Calculated formation energy, density, band gap and mean nearest-neighbour distance of crystals that contain boron

The table lists formation energy, density, band gap and mean nearest-neighbour distance for 9 crystals that contain boron, calculated with HSE06 in the unnamed plane-wave code.

| crystal | formation energy (eV/atom) | density (g/cm³) | band gap (eV) | mean nearest-neighbour distance (Å) |
|---|---|---|---|---|
| Pt2B (Pnnm) | −0.37 | 17.1 | 0.00 | 2.138 |
| VWB4 (Pmmm) | −0.43 | 9.4 | 0.00 | 1.924 |
| InAu2BS4 (I-4) | −0.26 | 6.8 | 1.04 | 2.152 |
| TlCu2BSe4 (I-4) | −0.26 | 6.4 | 1.02 | 2.248 |
| GaAg2BSeS3 (P1) | −0.45 | 5.0 | 2.55 | 2.152 |
| B4As3P (Cm) | −0.19 | 4.8 | 1.71 | 2.012 |
| InCu2BS4 (I-4) | −0.53 | 4.5 | 2.46 | 2.108 |
| Al2B4Sb2AsP3 (Cm) | −0.07 | 4.1 | 1.08 | 2.122 |
| AlCu2BS4 (I-4) | −0.72 | 3.7 | 3.02 | 2.074 |

The 4 crystals that contain sulfur have a mean band gap of 2.27 eV, the others one of 0.76 eV. Crystals whose band gap is larger tend to have a lower density. Compared with Al2B4Sb2AsP3, GaAg2BSeS3 has a larger band gap (2.55 eV, 1.08 eV) and still a higher density (5.0 g/cm³, 4.1 g/cm³).